**Data brief on crystals of space group P4_2/mnm: static permittivity, electronic permittivity and minimum optical phonon frequency**

This brief covers 8 crystals of space group P4_2/mnm. The static permittivity, electronic permittivity and minimum optical phonon frequency in the table come from my r2SCAN calculations in the unnamed code. The mean atomic mass needs no calculation. It is fixed by the formula.

```
crystal  static relative permittivity  electronic relative permittivity  mean atomic mass (u)  min. optical phonon at Γ (cm⁻¹)
MgTe                                7                              4.75                 75.95                            15.15
CdF2                                7                              2.42                 50.14                            15.56
ZnSe                                9                              6.03                 72.18                            19.90
MgSe                                6                              4.07                 51.64                            27.16
ZnF2                                8                              2.42                 34.46                            58.09
MgF2                                5                              1.95                 20.77                            84.40
ZrO2                               34                              4.67                 41.07                           117.39
BeO                                 7                              2.88                 12.51                           188.16
```

The minimum optical phonon frequency is highest for BeO and lowest for MgTe, at 188.16 cm⁻¹ and 15.15 cm⁻¹ respectively. As a rule, the mean atomic mass is lower where the minimum optical phonon frequency is higher, with some exceptions. I note an exception in ZnSe and CdF2. The minimum optical phonon frequency is 19.90 cm⁻¹ for ZnSe and 15.56 cm⁻¹ for CdF2, and the mean atomic mass is 72.18 u and 50.14 u, so the mean atomic mass of ZnSe is higher.